Computed density, minimum direct gap and mean nearest-neighbour distance of crystals of space group I-4m2

For 13 crystals of space group I-4m2, the table gives the density, minimum direct gap and mean nearest-neighbour distance, as calculated with PBEsol in VASP 6.6.1.

| crystal | density (g/cm³) | minimum direct gap (eV) | mean nearest-neighbour distance (Å) |
|---|---|---|---|
| NaLaTa2O7 | 6.6 | 2.444 | 2.03 |
| Ga4InN5 | 6.4 | 0.987 | 1.97 |
| MgCd4Te5 | 5.4 | 0.934 | 2.80 |
| YV2BiO8 | 5.3 | 3.008 | 1.82 |
| Cd5SeS4 | 5.0 | 0.840 | 2.54 |
| Si2SnC3 | 4.9 | 1.630 | 1.95 |
| AlGa2As2P | 4.4 | 1.271 | 2.41 |
| ScNbO4 | 4.3 | 2.329 | 1.99 |
| GaB2P3 | 3.6 | 0.379 | 2.05 |
| CaLiAgS2 | 3.4 | 1.023 | 2.73 |
| Si4Ge | 3.0 | 0.396 | 2.36 |
| RbScH4 | 2.4 | 2.115 | 2.06 |
| Al2H2C | 1.8 | 1.848 | 1.81 |

The highest density belongs to NaLaTa2O7, at 6.6 g/cm³. The lowest belongs to Al2H2C, at 1.8 g/cm³. In this table, density and minimum direct gap show no clear relation. Of the crystals, 3 contain oxygen. Their mean density is 5.4 g/cm³, against 4.0 g/cm³ for the others.